# Maximum atomic spin moment and formation energy across crystals of space group P-4m2

Tabulated are calculated maximum atomic spin moment and formation energy (PBEsol, Quantum ESPRESSO 7.5) for 9 crystals of space group P-4m2. The mean atomic mass requires no calculation beyond the formula.

| crystal | mean atomic mass (u) | max. spin moment of an atom (μB) | formation energy (eV/atom) |
|---|---|---|---|
| Mn2Au3Ir3 | 159.68 | 3.8 | 0.09 |
| MnCoPd3Pt3 | 127.30 | 3.7 | -0.13 |
| MnCoCu3Pd3 | 77.97 | 3.7 | 0.00 |
| Mn2CoCuSb2 | 79.31 | 3.5 | 0.01 |
| Li2CrSe2 | 44.76 | 3.3 | -0.72 |
| FeCoNi3Pt3 | 109.51 | 3.0 | -0.10 |
| MnCo4Ni3 | 58.34 | 3.0 | 0.00 |
| Na2CdFeAs2 | 60.68 | 3.0 | -0.15 |
| Mn3Co3Ni2N2 | 48.70 | 2.2 | -0.14 |

The maximum atomic spin moment ranges from 2.2 μB for Mn3Co3Ni2N2 to 3.8 μB for Mn2Au3Ir3. A higher mean atomic mass tends to go with a larger maximum atomic spin moment. Compared with MnCoCu3Pd3, FeCoNi3Pt3 has a higher mean atomic mass, 109.51 u against 77.97 u, but a smaller maximum atomic spin moment, 3.0 μB against 3.7 μB. MnCo4Ni3 likewise departs from the trend relative to Li2CrSe2, combining a higher mean atomic mass (58.34 u vs. 44.76 u) with a smaller maximum atomic spin moment (3.0 μB vs. 3.3 μB). The 3 crystals that contain nickel have a mean maximum atomic spin moment of 2.7 μB, against 3.5 μB for the rest. Calculations of this kind cannot confirm that every crystal here can be made. Some exist only on paper.